Listed here are 8 crystals that contain indium together with their band gaps, which were computed with PBE using Quantum ESPRESSO 7.5. Before these calculations, all structures were relaxed with PBEsol. The mean atomic mass is fixed by the formula of each crystal and is therefore not a calculated quantity.

```
crystal,band gap (eV),mean atomic mass (u)
GaInCu2Se4 (I-4),0.0,78.44
ZnAl3In (P-1),0.0,52.23
InNi2 (P6_3/mmc),0.0,77.40
Al2InBi3 (P3m1),0.0,132.62
InAlN2 (R-3m),1.9,42.45
GaInTl2F6 (Fm-3m),2.0,70.73
Ga3InO6 (R3),2.2,42.00
ScInO3 (P6_3/mmc),2.4,41.55
```

In general, a larger band gap goes along with a lower mean atomic mass in this set. This is not without exceptions. GaInTl2F6, whose band gap of 2.0 eV is larger than that of ZnAl3In (0.0 eV), has a mean atomic mass of 70.73 u, which is higher than the 52.23 u of ZnAl3In.